Worked example: ionisation energy, electron affinity and minimum direct gap of films that contain phosphorus

This table gives calculated values of ionisation energy, electron affinity and minimum direct gap for 14 films that contain phosphorus. The calculations were done with PBEsol in CP2K 2026.2. A separate method, r2SCAN, was used to relax the crystal structures before these calculations were run.

```
crystal             crystal structure    film  ionisation energy (eV)  electron affinity (eV)  minimum direct gap (eV)
Sr3P4(010)                       Fdd2  12.9 Å                    3.31                    2.40                      0.9
BiPO4(001)                       Cmcm  10.8 Å                    7.17                    3.23                      4.0
Al2PN(11-20)                      R3m   3.5 Å                    6.09                    3.42                      2.9
CaZn2P2(11-20)                  P-3m1   6.0 Å                    4.34                    3.57                      0.9
Al2GaAs2P(11-20)                 P3m1   4.0 Å                    5.58                    3.66                      2.0
Ga3In2As4P(11-20)                 R3m   4.1 Å                    5.25                    3.68                      1.7
AlGaIn3P5(11-20)                  R3m   8.1 Å                    5.41                    4.05                      1.6
Ga3As2P(100)                    I-4m2   8.0 Å                    5.07                    4.10                      1.3
AlGa2In2P5(010)                    Cm   7.9 Å                    5.40                    4.12                      1.5
Al3Ga2Sb4P(11-20)                 R3m   8.5 Å                    4.90                    4.17                      1.1
In3P2N(11-20)                    P3m1   7.9 Å                    5.30                    4.60                      0.8
Ga2In3As3P2(11-20)                R3m   6.2 Å                    5.04                    4.60                      0.7
HgP4(010)                      P2_1/c  10.4 Å                    5.04                    4.61                      0.4
Al5As3P2(11-20)                   R3m   5.9 Å                    5.52                    5.25                      0.3
```

In most cases, a crystal whose electron affinity is larger has a smaller minimum direct gap. Compared with Sr3P4(010), Ga3In2As4P(11-20) has the larger electron affinity (3.68 eV against 2.40 eV), yet its minimum direct gap of 1.7 eV is larger than the 0.9 eV of Sr3P4(010). Of the crystals in the table, BiPO4(001) has the largest minimum direct gap, at 4.0 eV, and Al5As3P2(11-20) has the smallest, at 0.3 eV.